I ran r2SCAN calculations in VASP 6.6.1 for 12 crystals of two elements, and the table collects the resulting density, elastic constant C12 and formation energy.

```
crystal               density (g/cm³)  C12 (GPa)  formation energy (eV/atom)
Ca2Si (antifluorite)            1.952      14.57                     -0.5395
Ge3C (P-4m2)                    5.631      45.47                      0.5239
TiO2 (P6_222)                   2.234      62.25                     -3.2204
NiCu2 (fluorite)                7.789     132.26                      0.4789
Rh2Sb (antifluorite)           10.100     132.60                     -0.3848
NiSi (P4/mmm)                   6.592     140.28                     -0.2581
NiSi2 (fluorite)                4.895     141.16                     -0.3473
NiCu3 (Cu3Au type)              9.274     160.17                      0.0251
CoSi (P2_13)                    6.861     161.02                     -0.5054
Hf2Co (I4/mcm)                 13.025     175.19                     -0.2345
HfW2 (cubic Laves)             16.614     175.86                     -0.1755
VRh3 (Cu3Au type)              11.067     199.25                     -0.4163
```

I see a general tendency for the density to be higher when the elastic constant C12 is higher. It is a tendency, not a law. The rule does not hold for NiSi2 compared with NiCu2. Its elastic constant C12 is higher (141.16 GPa versus 132.26 GPa), but its density is lower (4.895 g/cm³ versus 7.789 g/cm³). The highest elastic constant C12 in the table belongs to VRh3, at 199.25 GPa, and the lowest to Ca2Si, at 14.57 GPa.